## Calculated band gap, volume per atom and formation energy of crystals that contain beryllium

Table 1 gives calculated values of band gap, volume per atom and formation energy for 8 crystals that contain beryllium. The calculations used OFR2 and were run in VASP.

| crystal | structure | band gap (eV) | volume per atom (Å³) | formation energy (eV/atom) |
|---|---|---|---|---|
| Be2SiGeP4 | I-4 | 0.95 | 16.96 | -0.36 |
| BeTe | NiAs type | 0.00 | 19.07 | 0.05 |
| BeCu2GeSe4 | I-4 | 0.43 | 19.98 | -0.41 |
| Be2SiGeAs4 | I-4 | 0.73 | 19.26 | -0.23 |
| BeTe | rock salt | 0.00 | 19.00 | 0.06 |
| BeTe | zinc blende | 2.14 | 22.36 | -0.44 |
| BeCu2GeTe2Se2 | C2 | 0.00 | 22.49 | -0.27 |
| Be2SiGeAs2P2 | P1 | 0.79 | 18.06 | -0.29 |

The data show a tendency for the formation energy and the band gap to move in opposite directions. A crystal with a higher formation energy mostly has a smaller band gap. A counterexample is found in Be2SiGeAs2P2 and BeCu2GeSe4. With -0.29 eV/atom against -0.41 eV/atom, Be2SiGeAs2P2 has the higher formation energy. With 0.79 eV against 0.43 eV, its band gap is still larger than that of BeCu2GeSe4.